On the mean nearest-neighbour distance and surface energy of films with (110) faces

For 15 films with (110) faces, the mean nearest-neighbour distance and surface energy were calculated with EAM in LAMMPS, and the results are collected in the following table.

<table>
<tr><th>crystal</th><th>crystal structure</th><th>film</th><th>mean nearest-neighbour distance (Å)</th><th>surface energy (J/m²)</th></tr>
<tr><td>CoNiPt2(110)</td><td>Pmmm</td><td>8.6 Å</td><td>2.557</td><td>2.389</td></tr>
<tr><td>W(110)</td><td>bcc</td><td>13.4 Å</td><td>2.689</td><td>2.306</td></tr>
<tr><td>Fe4Ni(110)</td><td>I4/m</td><td>8.9 Å</td><td>2.434</td><td>1.776</td></tr>
<tr><td>Fe2CoNi(110)</td><td>P4/mmm</td><td>7.2 Å</td><td>2.492</td><td>1.763</td></tr>
<tr><td>Ni(110)</td><td>fcc</td><td>14.7 Å</td><td>2.477</td><td>1.719</td></tr>
<tr><td>FeNi(110)</td><td>P4/mmm</td><td>8.9 Å</td><td>2.498</td><td>1.697</td></tr>
<tr><td>NiPd(110)</td><td>P4/mmm</td><td>3.8 Å</td><td>2.549</td><td>1.678</td></tr>
<tr><td>FeNi2(110)</td><td>Pmmm</td><td>6.0 Å</td><td>2.436</td><td>1.669</td></tr>
<tr><td>CoCu3(110)</td><td>Fm-3m</td><td>4.1 Å</td><td>2.451</td><td>1.580</td></tr>
<tr><td>Pd(110)</td><td>fcc</td><td>6.8 Å</td><td>2.636</td><td>1.480</td></tr>
<tr><td>Co2CuAg(110)</td><td>P4mm</td><td>5.7 Å</td><td>2.491</td><td>1.476</td></tr>
<tr><td>Cu(110)</td><td>fcc</td><td>5.1 Å</td><td>2.488</td><td>1.472</td></tr>
<tr><td>CoAu(110)</td><td>P4/mmm</td><td>3.9 Å</td><td>2.570</td><td>1.438</td></tr>
<tr><td>Zr2Cu(110)</td><td>I4/mmm</td><td>6.8 Å</td><td>2.787</td><td>1.266</td></tr>
<tr><td>CuAg(110)</td><td>P4/nmm</td><td>4.0 Å</td><td>2.542</td><td>1.230</td></tr>
</table>

At one end of the range lies Zr2Cu(110), with a mean nearest-neighbour distance of 2.787 Å, and at the other end lies Fe4Ni(110), with a mean nearest-neighbour distance of 2.434 Å. For these crystals, knowledge of the mean nearest-neighbour distance gives no clear indication of the surface energy. A nearly equal mean nearest-neighbour distance is found for CoNiPt2(110) (2.557 Å) and NiPd(110) (2.549 Å), whereas the surface energy is 2.389 J/m² for the former and 1.678 J/m² for the latter.